Densities of states near the Fermi level of crystals of space group P-3m1

Listed: densities of states near the Fermi level of 14 crystals of space group P-3m1, computed with LDA (VWN) in FLEUR MaX-R8.1. A separate PBEsol relaxation preceded these calculations. The mean atomic mass is given by the chemical formula alone and was not calculated.

| crystal | DOS within 0.2 eV of the Fermi level (states/eV per atom) | mean atomic mass (u) |
|---|---|---|
| Pd2Pb3 | 0.447 | 167 |
| CaHg2Sb2 | 0.160 | 137 |
| Ge2Sn | 0.067 | 88 |
| ZrWN2 | 0.285 | 76 |
| SrMn2As2 | 0.780 | 69 |
| Zr2HfC3 | 0.148 | 66 |
| ZrCu2P2 | 0.145 | 56 |
| ZrMoN2 | 0.315 | 54 |
| Ti2TaC2N | 0.354 | 52 |
| HfTi2C2N | 0.243 | 52 |
| Ti2NbAl3 | 0.656 | 45 |
| Zr2TiC3 | 0.154 | 44 |
| ZrCrN2 | 0.449 | 43 |
| Al3Ni2 | 0.259 | 40 |

No clear relation between the mean atomic mass and the density of states near the Fermi level is seen in this table. SrMn2As2 has the highest density of states near the Fermi level in the table, at 0.780 states/eV per atom. Ge2Sn has the lowest, at 0.067 states/eV per atom.